### Films that contain phosphorus: calculated minimum direct gap and electron affinity

Listed below are the calculated minimum direct gap and electron affinity of 14 films that contain phosphorus. All values come from r2SCAN calculations carried out in VASP. Before these calculations, the structures were relaxed with PBEsol.

```
crystal            crystal structure    film  minimum direct gap (eV)  electron affinity (eV)
Al4SbAs2P(11-20)                 R3m   6.1 Å                    0.248                    5.09
Li3P(10-10)                 P6_3/mmc  14.6 Å                    0.578                    3.33
Al4InAs2P3(100)                 Imm2   6.0 Å                    0.836                    5.03
Al3In2AsP4(11-20)                R3m   6.0 Å                    0.845                    4.87
K4HgP2(11-20)                   R-3m  14.0 Å                    0.859                    1.96
AlGa2In2P5(11-20)                R3m   6.0 Å                    0.894                    4.84
Na3P(0001)                  P6_3/mmc  13.2 Å                    0.915                    1.77
InBSbP(11-20)                   P3m1   7.8 Å                    1.174                    3.90
B2PN(11-20)                     P3m1   5.8 Å                    1.291                    4.32
Ga2PN(11-20)                    P3m1   5.3 Å                    1.633                    4.25
In2SbP(11-20)                   P3m1   4.4 Å                    1.826                    3.61
Ga2AsP(010)                       Cm  11.7 Å                    1.888                    3.88
Al2Ga3P5(11-20)                  R3m   3.9 Å                    2.478                    3.72
GaPO4(100)                       I-4   9.9 Å                    3.836                    5.05
```

Knowing the minimum direct gap of a crystal in this table gives no clear indication of its electron affinity. The 5 crystals that contain gallium have a mean minimum direct gap of 2.146 eV, while the others have a mean of 0.952 eV. For Al3In2AsP4(11-20) and K4HgP2(11-20), the minimum direct gap is nearly equal (0.845 eV and 0.859 eV), while the electron affinity differs markedly (4.87 eV and 1.96 eV).